**Crystals that contain oxygen compared by maximum atomic spin moments**

We calculated the maximum atomic spin moments of 16 crystals that contain oxygen with WC in SIESTA, and the results are listed below. For the geometry, we relied on structures that had already been relaxed with r2SCAN. Unlike the other columns, the mean atomic mass needs no calculation: it comes straight from the formula.

| crystal | mean atomic mass (u) | max. spin moment of an atom (μB) |
|---|---|---|
| Ba3Ta2CoO9 (P-3m1) | 65.1 | 2.6 |
| Ba3Ta2NiO9 (P-3m1) | 65.1 | 1.6 |
| SrTiBi2O6 (P4/mmm) | 64.9 | 1.9 |
| Ta2CuO6 (P4_2/mnm) | 57.9 | 0.6 |
| HfTi2WO8 (Imm2) | 48.8 | 0.9 |
| La3TiAl2O9 (Cmmm) | 44.2 | 0.6 |
| MnCdO3 (I4/mcm) | 43.1 | 2.7 |
| Mn3CuO4 (Fmmm) | 36.5 | 3.4 |
| MnO (P4_2/mmc) | 35.5 | 3.5 |
| NbVO4 (I4_1md) | 34.6 | 1.7 |
| MnSe2O6 (P2_1/c) | 34.3 | 2.6 |
| Sc2AlRuO6 (R-3) | 31.4 | 0.7 |
| TiNbV2O8 (P2/m) | 30.9 | 1.3 |
| Cr2O3 (R-3c) | 30.4 | 2.6 |
| VO2 (Pnma) | 27.6 | 1.0 |
| MnFeH2O4 (Pmc2_1) | 22.1 | 3.7 |

Sorting by maximum atomic spin moment leaves the mean atomic mass scattered without a clear pattern. Taking the 5 crystals that contain manganese on their own, their maximum atomic spin moment averages 3.2 μB. For the remaining crystals the mean is 1.4 μB.